**Longitudinal speed of sound and shear modulus of crystals that contain silicon: calculated values**

For 15 crystals that contain silicon, the longitudinal speed of sound and shear modulus were computed with PET-OMAD-S in UPET, and the results appear in the table.

| crystal | longitudinal speed of sound (km/s) | shear modulus (GPa) |
|---|---|---|
| Ta5Pt3Si8 (Pm) | 4.66 | 57 |
| Si2SnC (Pmm2) | 5.61 | 29 |
| SiPb3S8 (R-3m) | 3.21 | 17 |
| LiLaSi (P6_3/mmc) | 4.68 | 33 |
| Si5GeSn2 (Cmm2) | 5.36 | 34 |
| SiGe9 (I-4m2) | 4.91 | 41 |
| WMoSi4 (Pmmn) | 7.24 | 164 |
| NaSiGeN3 (Cm) | 8.49 | 94 |
| ZnCu2SiSe4 (I-42m) | 4.52 | 29 |
| Si2Ge2SnC (I-4m2) | 5.19 | 31 |
| Ti3Nb3Si4 (Amm2) | 7.10 | 102 |
| Mg8Si3Sn (Pm-3m) | 6.27 | 36 |
| Ta6AlSiC4 (P-6m2) | 5.44 | 117 |
| ZrMoSi2 (Pmmm) | 6.27 | 69 |
| WMoSi3Ge (Amm2) | 6.82 | 156 |

Where the longitudinal speed of sound was higher, the shear modulus was usually higher too. Not every pair followed this tendency. Si2SnC had the higher longitudinal speed of sound (5.61 km/s against 4.66 km/s for Ta5Pt3Si8), yet its shear modulus was lower: 29 GPa against 57 GPa. A similar departure appeared when NaSiGeN3 was set beside WMoSi3Ge. Although the longitudinal speed of sound of NaSiGeN3 was higher, at 8.49 km/s to 6.82 km/s, its shear modulus was lower, at 94 GPa against 156 GPa. The longitudinal speed of sound hardly separated WMoSi4 from Ti3Nb3Si4 (7.24 km/s against 7.10 km/s). The shear modulus did, at 164 GPa against 102 GPa.